Densities of states near the Fermi level for a set of crystals that contain oxygen

This table holds calculated densities of states near the Fermi level for 20 crystals that contain oxygen. The method is RPBE, the program VASP. Before these calculations, all structures had been relaxed with PBEsol. The formula alone fixes the mean atomic mass, so it is not a result of the calculations.

| crystal | DOS within 0.2 eV of the Fermi level (states/eV per atom) | mean atomic mass (u) |
|---|---|---|
| V2O5 (I4/mmm) | 0.291 | 26.0 |
| Ti2O3 (R3m) | 0.630 | 28.7 |
| VSO (Pmn2_1) | 0.461 | 33.0 |
| NbVO4 (Imm2) | 0.173 | 34.6 |
| SrCoO3 (cubic perovskite) | 0.696 | 38.9 |
| RuO2 (rutile) | 0.558 | 44.4 |
| TiWO5 (Pm) | 0.078 | 44.5 |
| La2VAlO6 (P4/mmm) | 0.217 | 45.2 |
| WGeO5 (Amm2) | 0.123 | 48.1 |
| VSeO (Pmn2_1) | 0.546 | 48.6 |
| FeRuSb2O6 (R3) | 0.642 | 49.6 |
| TiIrO4 (Cmmm) | 0.378 | 50.7 |
| CaRu2PbO6 (I-42m) | 0.615 | 54.5 |
| TaNbO4 (Cmmm) | 0.480 | 56.3 |
| NbWO4 (Cmmm) | 0.501 | 56.8 |
| BaRu2PbO6 (I-42m) | 0.443 | 64.3 |
| VTeO (Pmn2_1) | 0.579 | 64.8 |
| K2HfPbO4 (P-3m1) | 0.745 | 66.0 |
| TaIrO4 (Cmmm) | 0.241 | 72.9 |
| HfIn2PbO4 (P-3m1) | 0.272 | 84.9 |

Of all entries, K2HfPbO4 has the highest density of states near the Fermi level (0.745 states/eV per atom) and TiWO5 the lowest (0.078 states/eV per atom). In this table, density of states near the Fermi level and mean atomic mass show no clear relation.

In the series VSO 0.461 states/eV per atom, VSeO 0.546 states/eV per atom, VTeO 0.579 states/eV per atom, one element moves down its group and the density of states near the Fermi level rises at each step. The 3 crystals that contain tungsten have a mean density of states near the Fermi level of 0.234 states/eV per atom, the others one of 0.469 states/eV per atom.